Calculations with MACE-MPA-0 in MACE 0.3.16 gave the mean nearest-neighbour distance and formation energy listed here for 8 crystals that contain silicon.

| crystal | mean nearest-neighbour distance (Å) | formation energy (eV/atom) |
|---|---|---|
| SiGeO4 (P2_1) | 1.647 | -2.367 |
| CdSiN2 (R-3m) | 1.817 | 0.413 |
| Zr2SiGeO8 (Pm) | 1.921 | -2.762 |
| CoNiPd2Si2Ge2 (Pm) | 2.382 | -0.385 |
| SiGeSn2S8 (Pmmm) | 2.415 | -0.116 |
| TiPt4Si3 (Pm) | 2.439 | -0.681 |
| HfTi2VSi4 (Pmm2) | 2.565 | -0.438 |
| Cs4Si2AsP3 (Cm) | 2.785 | -0.490 |

We saw no clear link between the formation energy and the mean nearest-neighbour distance of these crystals. The mean nearest-neighbour distance ranged from 1.647 Å for SiGeO4 to 2.785 Å for Cs4Si2AsP3.

The calculations gave no answer on whether each of these crystals can be made. Some have been described only on paper.